Bulk modulus and elastic constant C44 of crystals that contain tungsten

The table below lists the bulk modulus and elastic constant C44 of 18 crystals that contain tungsten, all calculated with MACE-MPA-0 in MACE.

```json
[
  {"crystal": "Ta2V2WC5", "structure": "R-3m", "bulk modulus (GPa)": 345.57, "C44 (GPa)": 208},
  {"crystal": "Zr2WC3", "structure": "I4/mmm", "bulk modulus (GPa)": 315.51, "C44 (GPa)": 182},
  {"crystal": "Hf2WC3", "structure": "I4/mmm", "bulk modulus (GPa)": 329.82, "C44 (GPa)": 177},
  {"crystal": "CoW7", "structure": "Im-3m", "bulk modulus (GPa)": 302.58, "C44 (GPa)": 135},
  {"crystal": "TaWSi2Ge2", "structure": "P4/mmm", "bulk modulus (GPa)": 177.20, "C44 (GPa)": 112},
  {"crystal": "TaWMo2C4", "structure": "P3m1", "bulk modulus (GPa)": 390.20, "C44 (GPa)": 111},
  {"crystal": "TaW2Mo", "structure": "P4/mmm", "bulk modulus (GPa)": 332.35, "C44 (GPa)": 101},
  {"crystal": "TaCo2W2", "structure": "I4/mmm", "bulk modulus (GPa)": 253.25, "C44 (GPa)": 95},
  {"crystal": "AlWMoC", "structure": "P3m1", "bulk modulus (GPa)": 213.65, "C44 (GPa)": 92},
  {"crystal": "Ta2CoW", "structure": "Heusler", "bulk modulus (GPa)": 249.72, "C44 (GPa)": 82},
  {"crystal": "PtIrW6", "structure": "P4/mmm", "bulk modulus (GPa)": 285.68, "C44 (GPa)": 81},
  {"crystal": "Al7Rh3WMo", "structure": "P312", "bulk modulus (GPa)": 158.59, "C44 (GPa)": 72},
  {"crystal": "Al7Ni3WMo", "structure": "P312", "bulk modulus (GPa)": 134.74, "C44 (GPa)": 70},
  {"crystal": "TaCr2W2", "structure": "I4/mmm", "bulk modulus (GPa)": 290.72, "C44 (GPa)": 70},
  {"crystal": "Ni4WMo3", "structure": "P-6m2", "bulk modulus (GPa)": 272.46, "C44 (GPa)": 54},
  {"crystal": "WMoN2", "structure": "P3m1", "bulk modulus (GPa)": 202.71, "C44 (GPa)": 41},
  {"crystal": "HfWS4", "structure": "I-4", "bulk modulus (GPa)": 19.74, "C44 (GPa)": 8},
  {"crystal": "ZrWS4", "structure": "I-4", "bulk modulus (GPa)": 20.68, "C44 (GPa)": 3}
]
```

In most cases, a crystal whose bulk modulus is higher also has a higher elastic constant C44. Compared with TaWSi2Ge2, TaCr2W2 has the higher bulk modulus (290.72 GPa against 177.20 GPa), yet its elastic constant C44 of 70 GPa is lower than the 112 GPa of TaWSi2Ge2. The mean bulk modulus is 318.95 GPa for the 5 crystals that contain carbon, and 207.72 GPa for those that do not. The bulk modulus ranges from 19.74 GPa for HfWS4 up to 390.20 GPa for TaWMo2C4.